Below are the maximum zone-centre phonon frequency without LO shift, minimum optical phonon frequency and formation energy for 8 crystals that contain cobalt, calculated with PBEsol as implemented in VASP.

| crystal | structure | max. phonon at Γ, no LO shift (cm⁻¹) | min. optical phonon at Γ (cm⁻¹) | formation energy (eV/atom) |
|---|---|---|---|---|
| TiCoBi | half-Heusler | 241 | 207 | -0.3590 |
| Fe3Co | P4/mmm | 287 | 205 | -0.0203 |
| Al2CoO4 | spinel | 753 | 195 | -2.4415 |
| NbCo2Ni | P4/mmm | 270 | 178 | -0.2512 |
| CoNi2 | CdI2 type | 282 | 125 | -0.0015 |
| CoIrSi2 | P4/mmm | 454 | 88 | -0.4577 |
| Co2AgMo | P4/mmm | 265 | 78 | 0.4147 |
| NaCoF4 | Cmmm | 571 | 44 | -2.0997 |

Looking at the formation energy, the extremes are Co2AgMo at 0.4147 eV/atom and Al2CoO4 at -2.4415 eV/atom. The formation energy and the maximum zone-centre phonon frequency without LO shift broadly run against each other here: where the first is higher, the second is usually lower. One pair that goes against the trend is CoNi2 and TiCoBi. The formation energy is -0.0015 eV/atom for CoNi2 and -0.3590 eV/atom for TiCoBi, while the maximum zone-centre phonon frequency without LO shift is 282 cm⁻¹ and 241 cm⁻¹, so the maximum zone-centre phonon frequency without LO shift of CoNi2 is higher despite its higher formation energy.